Calculated values of work function, mean nearest-neighbour distance and density of states near the Fermi level are tabulated for 13 films that contain nickel. The method is PBE and the program Quantum ESPRESSO.

| crystal | crystal structure | film | work function (eV) | mean nearest-neighbour distance (Å) | DOS within 0.2 eV of the Fermi level (states/eV per atom) |
|---|---|---|---|---|---|
| CoNi3Pt2(100) | – | 13 Å, Pt at the surface | 5.2 | 2.536 | 1.39 |
| MnGaNiAg(110) | P4mm | 4.0 Å | 4.3 | 2.530 | 0.86 |
| CoNi3PtRu(100) | – | 13 Å, Ru at the surface | 5.0 | 2.513 | 1.37 |
| LaNiSi(110) | I4_1md | 5.9 Å | 3.3 | 2.490 | 0.83 |
| CoNiCu(010) | Imm2 | 9.0 Å | 4.8 | 2.451 | 1.22 |
| Zn2AlNi3(101) | P4/mmm | 5.3 Å | 4.3 | 2.414 | 0.54 |
| NiPtGe2(100) | Pmn2_1 | 5.5 Å | 4.5 | 2.397 | 0.59 |
| ScNi2Si2(100) | I4/mmm | 7.6 Å | 4.4 | 2.355 | 0.71 |
| NiPdSi(110) | half-Heusler | 7.8 Å | 4.8 | 2.352 | 0.61 |
| NiSi2(111) | fluorite | 6.3 Å | 4.6 | 2.329 | 0.46 |
| HfGaNi2As(100) | I4mm | 3.8 Å | 3.9 | 2.306 | 0.58 |
| Co2NiSi6(100) | I4/mmm | 3.8 Å | 4.7 | 2.296 | 0.49 |
| NiPdB(100) | Pmn2_1 | 7.7 Å | 5.0 | 1.989 | 0.52 |

CoNi3Pt2(100) has the largest mean nearest-neighbour distance in the table (2.536 Å) and NiPdB(100) the smallest (1.989 Å). The mean nearest-neighbour distance and the density of states near the Fermi level tend to rise together. Compare Zn2AlNi3(101) with NiPdSi(110): the mean nearest-neighbour distance is 2.414 Å and 2.352 Å respectively, so Zn2AlNi3(101) has the larger mean nearest-neighbour distance, yet its density of states near the Fermi level is lower (0.54 states/eV per atom against 0.61 states/eV per atom). Compare MnGaNiAg(110) and CoNi3PtRu(100): the mean nearest-neighbour distance is 2.530 Å and 2.513 Å, practically the same, but the density of states near the Fermi level is 0.86 states/eV per atom and 1.37 states/eV per atom.